The band gaps were calculated for 12 crystals that contain zinc. The method is G0W0@PBE. The program is VASP. The structures come from an earlier relaxation with PBE. The calculations do not give the mean atomic mass. The formula does.

| crystal | band gap (eV) | mean atomic mass (u) |
|---|---|---|
| MgZnCl4 (Cmmm) | 5.65 | 38.58 |
| MgZn2Se3 (P3m1) | 2.43 | 65.33 |
| Zn2SeS (P3m1) | 2.43 | 60.45 |
| ZnBeSe2 (P3m1) | 3.31 | 58.08 |
| ZnF2 (rutile) | 6.89 | 34.46 |
| ZnSiO3 (R32) | 5.13 | 28.29 |
| MgZnO2 (R3m) | 3.27 | 30.42 |
| ZnTe (P6_422) | 0.85 | 96.49 |
| CaZnCdS3 (P3m1) | 2.46 | 52.34 |
| MgZnO2 (Pmc2_1) | 3.65 | 30.42 |
| ZnSe (zinc blende) | 2.11 | 72.18 |
| MgZnO2 (C2/m) | 3.69 | 30.42 |

The band gap is largest for ZnF2 (6.89 eV) and smallest for ZnTe (0.85 eV). The mean atomic mass and the band gap tend to move in opposite directions. A higher mean atomic mass mostly goes with a smaller band gap. One exception is MgZnCl4. It has a higher mean atomic mass than MgZnO2 (R3m) (38.58 u against 30.42 u), but a larger band gap (5.65 eV against 3.27 eV).